Table of band gap and c/a ratio for crystals of two elements

Below are the band gap and c/a ratio of 9 crystals of two elements. They were calculated, not measured. The method was r2SCAN, and the program was the unnamed code. Mean atomic masses come from the formulas alone. No calculation was needed for them.

```
crystal  structure  mean atomic mass (u)  band gap (eV)    c/a
Hf3Ge2      P4/mbm                   136           0.00  0.520
CuAu        P4/mmm                   130           0.00  1.242
InSb      wurtzite                   118           0.05  1.647
TaN          P-62m                    97           0.00  0.559
FeGe2       I4/mcm                    67           0.00  0.829
WCl6           R-3                    57           1.93  2.737
VSi2        P6_222                    36           0.00  1.396
TiO2       anatase                    27           2.53  2.537
TiB2        P6/mmm                    23           0.00  1.065
```

Sorted by c/a ratio, the table starts with Hf3Ge2 at 0.520. It ends with WCl6 at 2.737. In most pairs of crystals, the one with the larger band gap also has the larger c/a ratio. Compare TiO2 with WCl6. TiO2 has the larger band gap of the two, 2.53 eV against 1.93 eV. Its c/a ratio is still smaller, 2.537 against 2.737. This pair is an exception.